# Values of change in volume per atom, density of states near the Fermi level and distance to the site's neighbours for point defects in crystals that contain titanium

The table below lists the change in volume per atom, density of states near the Fermi level and distance to the site's neighbours of 9 point defects in crystals that contain titanium, calculated with r2SCAN+SOC in the unnamed plane-wave code.

```
crystal   crystal structure                      defect  change in volume (%)  DOS within 0.4 eV of the Fermi level (states/eV per atom)  mean distance to neighbours (Å)
Ti3Pd5               P4/mmm  Hf-doped, cell of 32 atoms                  1.01                                                        0.7                           2.9561
Ti4AlRu5             P4/mmm                      25% Hf                  3.50                                                        0.3                           2.8997
TiCr2           cubic Laves   V-doped, cell of 24 atoms                 −0.88                                                        0.6                           2.8407
Ti10Ga6C              P-31m                    3.33% Ta                  0.16                                                        0.8                           2.6930
Ti5Si3             P6_3/mcm  Hf-doped, cell of 48 atoms                  0.89                                                        0.6                           2.6681
TiS               NiAs type                    6.25% Se                  0.99                                                        0.6                           2.5539
TiC               rock salt  Se-doped, cell of 54 atoms                  2.50                                                        0.2                           2.3685
Hf2Ti5N7               C2/m  Sn-doped, cell of 28 atoms                  2.40                                                        0.4                           2.1874
Ti2N                 rutile                    6.25% Hf                  1.65                                                        0.5                           2.1568
```

Values of the density of states near the Fermi level extend from 0.8 states/eV per atom in the case of Ti10Ga6C with 3.33% Ta to 0.2 states/eV per atom in the case of Se-doped TiC. Crystals with a larger change in volume per atom generally have a lower density of states near the Fermi level. The tendency does not hold for Hf-doped Ti3Pd5 and V-doped TiCr2: Hf-doped Ti3Pd5 has the larger change in volume per atom of the two, 1.01 % against −0.88 %, but its density of states near the Fermi level, 0.7 states/eV per atom, is higher than that of V-doped TiCr2, 0.6 states/eV per atom.